## Table of maximum gap near the Fermi level and distance to the site's neighbours for point defects in crystals that contain tellurium

Calculated values (PBE, GPAW) of the maximum gap near the Fermi level and distance to the site's neighbours for 15 point defects in crystals that contain tellurium follow.

```
crystal	crystal structure	defect	max. gap near the Fermi level (eV)	mean distance to neighbours (Å)
Al4Te2SeS	Pm	25% Sn, +0.5% biaxial strain in the (100) plane	0.263	2.7814
Cd4TeSe2S	Pmm2	25% P	0.406	2.5235
GaInTeSe	–	11.1% Cd, sheet	0.452	2.7795
Tl3SbTe3	R3m	8.33% Zn	0.467	3.8893
GeTe	–	12.5% Sb, sheet	0.473	2.9626
GeBiSbTe4	–	6.25% As, sheet	0.475	3.0735
BiTeI	–	14.3% Si, sheet	0.537	2.9497
MgZn3Te4	Amm2	25% Sb, −0.75% biaxial strain in the (001) plane	0.541	2.6861
Zn4Cd4Te7Se	Pm	25% Al	0.590	2.7084
Bi2Sb2Te4SeS	–	Pb-doped, sheet, cell of 20 atoms	0.738	3.1845
Ga2TeSe	–	25% Sb, sheet	0.762	2.7102
Zn2TeSe	P-4m2	As-doped, cell of 32 atoms	0.860	2.4218
ZnTe	I-4m2	6.25% I, −1.2% biaxial strain in the (001) plane	1.072	2.8896
GaTe	–	Se-doped, sheet, cell of 36 atoms	1.463	2.5385
Na2Te	Pnma	Se-doped, cell of 24 atoms	1.612	3.1773
```

Maximum gap near the Fermi level ranges from 0.263 eV for Al4Te2SeS with 25% Sn to 1.612 eV for Se-doped Na2Te. Distance to the site's neighbours does not follow maximum gap near the Fermi level in any clear way across these crystals. Tl3SbTe3 with 8.33% Zn and GeBiSbTe4 with 6.25% As have nearly the same maximum gap near the Fermi level (0.467 eV and 0.475 eV) but clearly different distance to the site's neighbours (3.8893 Å and 3.0735 Å).